# Calculated elastic constant C33, Poisson's ratio, elastic constant C13 and longitudinal speed of sound of crystals of space group P3m1 that contain carbon

Below are 9 crystals of space group P3m1 that contain carbon with their elastic constant C33, Poisson's ratio, elastic constant C13 and longitudinal speed of sound, as calculated in UPET 0.3.1 with PET-OMat-S.

| crystal | C33 (GPa) | Poisson's ratio | C13 (GPa) | longitudinal speed of sound (km/s) |
|---|---|---|---|---|
| TaCr3CN3 | 703.13 | 0.23 | 198 | 7.63 |
| Hf3Nb3CN5 | 387.20 | 0.28 | 196 | 6.38 |
| SiC2 | 654.73 | 0.18 | 72 | 12.62 |
| VMoC | 386.89 | 0.29 | 145 | 7.21 |
| VGaGeC | 186.22 | 0.39 | 81 | 4.90 |
| Si4PbC5 | 422.44 | 0.20 | 58 | 8.03 |
| Hf5NbCN5 | 405.13 | 0.26 | 177 | 5.96 |
| HfTi3Al2C2 | 277.30 | 0.19 | 59 | 6.92 |
| Nb3WMo2C3 | 418.32 | 0.29 | 154 | 6.44 |

There is a rough trend that the elastic constant C33 is higher where the longitudinal speed of sound is higher. HfTi3Al2C2 and Hf5NbCN5 do not follow this. The longitudinal speed of sound of HfTi3Al2C2 is higher (6.92 km/s versus 5.96 km/s), but its elastic constant C33 of 277.30 GPa is lower than the 405.13 GPa of Hf5NbCN5. Of all crystals in the table, TaCr3CN3 has the highest elastic constant C33 (703.13 GPa) and VGaGeC the lowest elastic constant C33 (186.22 GPa).

A word of caution: some of these crystals exist only on paper, and calculations of this kind can't tell us which ones can be made.